Change in volume per atom, gap between filled and empty levels and maximum atomic spin moment for a set of nitrogen-doped crystals

This table contains 9 nitrogen-doped crystals. Their change in volume per atom, gap between filled and empty levels and maximum atomic spin moment were computed with HSE06 in the unnamed code.

```
crystal    crystal structure                     defect  change in volume (%)  gap between filled and empty levels (eV)  max. spin moment of an atom (μB)
BaGeB2O6                 R-3  N-doped, cell of 40 atoms                  0.63                                      3.38                              0.51
Na3InP2O8               C2/m  N-doped, cell of 42 atoms                  0.80                                      2.80                              0.57
Ca2PtO4                 Pbam  N-doped, cell of 28 atoms                  0.33                                      2.20                              0.62
KNbO3                   Amm2  N-doped, cell of 40 atoms                  0.69                                      1.87                              0.69
Ba2LaTaO6                R-3  N-doped, cell of 30 atoms                  0.63                                      2.00                              0.70
La2MgHfO6             P2_1/c  N-doped, cell of 40 atoms                  0.46                                      2.35                              0.71
CaV2O5                  Pmmn  N-doped, cell of 32 atoms                 -0.05                                      2.91                              0.78
SrRuTeO6                P312  N-doped, cell of 27 atoms                  0.49                                      1.73                              1.33
CrIn2TeO8               Cmmm  N-doped, cell of 24 atoms                  0.81                                      2.23                              1.87
```

The change in volume per atom ranges from -0.05 % for N-doped CaV2O5 to 0.81 % for N-doped CrIn2TeO8. No clear relation between the gap between filled and empty levels and the change in volume per atom is apparent in this table. N-doped Ca2PtO4 and N-doped CrIn2TeO8 are nearly alike in gap between filled and empty levels (2.20 eV and 2.23 eV) yet differ clearly in change in volume per atom (0.33 % and 0.81 %).